# Young's modulus and lattice parameter a of crystals of space group P-43m that contain iodine

The calculations used PBEsol in VASP 6.6.1 and cover 8 crystals of space group P-43m that contain iodine. For each, the table gives the Young's modulus and lattice parameter a.

```
crystal,Young's modulus (GPa),a (Å)
Cu4I3Cl,42,5.79
Cu4I3Br,41,5.86
Cu4IBr3,38,5.68
Cu4ICl3,35,5.46
Cu3AgI4,35,6.07
CuAg3I4,23,6.32
NaAg3I4,12,6.59
Na3LiI4,5,6.87
```

In most cases, the crystals with the higher Young's modulus have the smaller lattice parameter a. A departure from this pattern appears for Cu4I3Br and Cu4ICl3. The Young's modulus is higher for Cu4I3Br (41 GPa) than for Cu4ICl3 (35 GPa), yet the lattice parameter a is larger for Cu4I3Br (5.86 Å) than for Cu4ICl3 (5.46 Å). Across the table, the lattice parameter a spans from 5.46 Å for Cu4ICl3 up to 6.87 Å for Na3LiI4.